How single layers compare in minimum direct gap and ionisation energy

Using Quantum ESPRESSO 7.5 and WC, we calculated the minimum direct gap and ionisation energy for 10 single layers, and the table shows the results.

| crystal | minimum direct gap (eV) | ionisation energy (eV) |
|---|---|---|
| PbCl2 | 3.6 | 7.2 |
| InI3 | 1.9 | 6.3 |
| GaTe | 1.9 | 5.4 |
| WMoSe4 | 1.5 | 5.2 |
| Bi2S3 | 1.4 | 6.4 |
| Bi2Te3 | 1.3 | 5.4 |
| Bi2Se3 | 1.2 | 6.0 |
| MoTe2 | 1.2 | 4.9 |
| PtTe2 | 1.1 | 4.8 |
| BiAsTe2Se | 0.9 | 5.1 |

PbCl2 has the highest ionisation energy in the table, at 7.2 eV, and PtTe2 the lowest, at 4.8 eV. Look down the table and a trend appears: crystals whose ionisation energy is higher usually have a minimum direct gap that is larger. Bi2Se3 and WMoSe4 go against this trend. Bi2Se3 has the higher ionisation energy (6.0 eV against 5.2 eV), yet its minimum direct gap is smaller, at 1.2 eV against 1.5 eV. Likewise, Bi2S3 has a higher ionisation energy than GaTe (6.4 eV and 5.4 eV respectively), yet its minimum direct gap is smaller: 1.4 eV, compared with 1.9 eV for GaTe.